Band gaps of selected crystals of space group R3m

For 11 crystals of space group R3m, the band gaps given below were computed with VASP 6.6.1 at the G0W0@r2SCAN level. All calculations were performed on structures previously relaxed at the HSE06 level. The mean atomic mass requires no calculation and is obtained from the chemical formula.

```
crystal	mean atomic mass (u)	band gap (eV)
Ge3PbTe4	116.9	0.86
GaBAsP	46.6	1.46
Al4HgAs4Se	68.7	2.04
GePb3Te4	150.6	0.86
MgAl4As4Se	51.1	2.24
Ga4CdSb4Se	95.7	0.96
SiC	20.0	2.86
AlBN2	16.5	4.57
CaAl4As4Se	52.7	2.21
Ge2TeSe	88.0	0.58
ZnAl4As4Se	55.2	2.32
```

Of all entries, AlBN2 shows the largest band gap, 4.57 eV, whereas the band gap of Ge2TeSe, 0.58 eV, is the smallest. The data indicate an inverse tendency: where the band gap is larger, the mean atomic mass is mostly lower. This tendency is not without exceptions. Although ZnAl4As4Se has the larger band gap (2.32 eV against 1.46 eV for GaBAsP), its mean atomic mass of 55.2 u is higher than that of GaBAsP, 46.6 u. Crystals that contain tellurium, 3 in number, show a mean band gap of 0.77 eV, whereas the others show a mean of 2.33 eV.